Here we compare 9 crystals of space group Pnma. For each, the table gives the mean nearest-neighbour distance and formation energy. These were calculated with SevenNet-0, using SevenNet 0.13.0.

| crystal | mean nearest-neighbour distance (Å) | formation energy (eV/atom) |
|---|---|---|
| TiB | 2.081 | -0.90 |
| NaTaO3 | 2.087 | -2.69 |
| CdSnO3 | 2.136 | -1.45 |
| In2O3 | 2.141 | -1.42 |
| CoSi | 2.310 | -0.57 |
| IrSi | 2.404 | -0.72 |
| RhSi | 2.442 | -0.85 |
| PdGe | 2.522 | -0.46 |
| YNi | 2.705 | -0.45 |

Of all crystals in the table, YNi has the largest mean nearest-neighbour distance, at 2.705 Å. The smallest mean nearest-neighbour distance belongs to TiB, at 2.081 Å. Crystals with a larger mean nearest-neighbour distance mostly have a higher formation energy as well. This is a tendency, not a strict rule.

Compare CdSnO3 with TiB. The mean nearest-neighbour distance of CdSnO3 is larger, 2.136 Å against 2.081 Å. But the formation energy of CdSnO3 is lower, -1.45 eV/atom against -0.90 eV/atom. TiB and NaTaO3 have nearly the same mean nearest-neighbour distance: 2.081 Å and 2.087 Å. Their formation energy differs clearly: -0.90 eV/atom against -2.69 eV/atom. In CoSi 2.310 Å, RhSi 2.442 Å, IrSi 2.404 Å, one element moves down its group. The mean nearest-neighbour distance rises at some steps and falls at others.